**Product of resistivity and mean free path, phonon-limited resistivity at 300 K and electron mean free path at 300 K in a set of crystals of space group Amm2**

Below are 11 crystals of space group Amm2. Their product of resistivity and mean free path, phonon-limited resistivity at 300 K and electron mean free path at 300 K come from r2SCAN calculations carried out in the unnamed plane-wave code.

| crystal | resistivity × mean free path (×10⁻¹⁶ Ω m²) | resistivity from phonons at 300 K (μΩ cm) | electron mean free path at 300 K (nm) |
|---|---|---|---|
| VW2CN2 | 12.22 | 19.3 | 7.48 |
| NbW2CN2 | 12.57 | 28.6 | 5.36 |
| TaW2CN2 | 12.81 | 35.6 | 4.30 |
| Ta2WN3 | 13.03 | 43.2 | 3.93 |
| Ta2Si3Ge | 13.14 | 10.1 | 13.57 |
| TiTaAl4 | 14.04 | 15.8 | 9.71 |
| TiTaSi4 | 14.17 | 31.8 | 4.89 |
| TiTa2N3 | 14.34 | 45.5 | 3.74 |
| TiTaNbN3 | 15.30 | 41.7 | 4.21 |
| TiNbAl4 | 16.06 | 15.8 | 10.78 |
| Nb3CN2 | 20.86 | 26.9 | 8.35 |

The product of resistivity and mean free path and the electron mean free path at 300 K vary here without a clear connection.